## Minimum direct gap and lattice parameter c across crystals of space group Imm2 that contain oxygen

For 8 crystals of space group Imm2 that contain oxygen, the minimum direct gap and lattice parameter c were calculated with LAK. The calculations were run in VASP 6.6.1, and the results are collected in the table below.

| crystal | minimum direct gap (eV) | c (Å) |
|---|---|---|
| Zr2SiGeO8 | 3.1 | 6.148 |
| TiSnPb2O6 | 3.2 | 5.774 |
| SiGeSn2O8 | 2.7 | 6.011 |
| Ti2SiGeO8 | 2.1 | 5.826 |
| HfTiPb2O6 | 3.2 | 5.840 |
| Hf2SiGeO8 | 3.3 | 6.065 |
| ZrTiPb2O6 | 3.3 | 5.906 |
| LaYAl2O6 | 4.8 | 5.352 |

The lattice parameter c does not follow the minimum direct gap in any evident way. The series Ti2SiGeO8 5.826 Å, Zr2SiGeO8 6.148 Å, Hf2SiGeO8 6.065 Å shows no steady trend in the lattice parameter c as one element moves down its group. The mean lattice parameter c is 6.013 Å for the 4 crystals that contain germanium. It is 5.718 Å for all other crystals in the table. The lattice parameter c ranges from 5.352 Å for LaYAl2O6 to 6.148 Å for Zr2SiGeO8.